Results for selenium vacancies: outward shift of the neighbours, maximum gap near the Fermi level and maximum shift of a host atom

This table gives calculated values, not measured ones: the outward shift of the neighbours, maximum gap near the Fermi level and maximum shift of a host atom of 11 selenium vacancies, obtained with GFN1-xTB in tblite 0.8.0.

| crystal | crystal structure | defect | mean outward shift of neighbours (Å) | max. gap near the Fermi level (eV) | max. shift of a host atom (Å) |
|---|---|---|---|---|---|
| WSe2 | P6_3/mmc | Se vacancy, −3% biaxial strain in the (0001) plane, cell of 23 atoms | -0.07 | 0.28 | 0.099 |
| WSeS | Pm | Se vacancy (site 4 of 4), cell of 23 atoms | -0.07 | 0.29 | 0.116 |
| W2Se3S | P3m1 | Se vacancy (site 1 of 3), cell of 23 atoms | -0.08 | 0.28 | 0.101 |
| WMoSe4 | P-6m2 | Se vacancy (next to 3 W), +0.75% biaxial strain in the (0001) plane, cell of 23 atoms | -0.08 | 0.23 | 0.111 |
| Mo3Se2S4 | – | Se vacancy, sheet, cell of 35 atoms | -0.09 | 0.91 | 0.251 |
| WMoSe2S2 | P-6m2 | Se vacancy, −1.5% biaxial strain in the (0001) plane, cell of 23 atoms | -0.10 | 0.59 | 0.180 |
| W3MoSeS7 | P3m1 | Se vacancy, cell of 47 atoms | -0.10 | 0.23 | 0.170 |
| W2Mo2Se5S3 | Pm | Se vacancy (site 2 of 5), cell of 23 atoms | -0.11 | 0.52 | 0.174 |
| W3MoSe8 | P-6m2 | Se vacancy (site 1 of 4), cell of 35 atoms | -0.16 | 0.54 | 0.195 |
| WMo3Se6S2 | P3m1 | Se vacancy (site 4 of 6), cell of 35 atoms | -0.19 | 0.55 | 0.235 |
| PtSeS | – | Se vacancy, sheet, cell of 35 atoms | -0.19 | 0.73 | 0.277 |

The table shows a tendency for the maximum gap near the Fermi level to increase along with the maximum shift of a host atom. The tendency does not hold between the Se vacancy in WMoSe4 and the Se vacancy in WSe2: the maximum shift of a host atom is 0.111 Å for the Se vacancy in WMoSe4 and 0.099 Å for the Se vacancy in WSe2, but the maximum gap near the Fermi level is 0.23 eV for the Se vacancy in WMoSe4 and 0.28 eV for the Se vacancy in WSe2, so the Se vacancy in WMoSe4 has the smaller maximum gap near the Fermi level. Another exception involves the Se vacancy in W3MoSeS7 and the Se vacancy in W2Se3S. The maximum shift of a host atom of the Se vacancy in W3MoSeS7 is larger than that of the Se vacancy in W2Se3S, at 0.170 Å versus 0.101 Å, but its maximum gap near the Fermi level of 0.23 eV is smaller than the 0.28 eV of the Se vacancy in W2Se3S.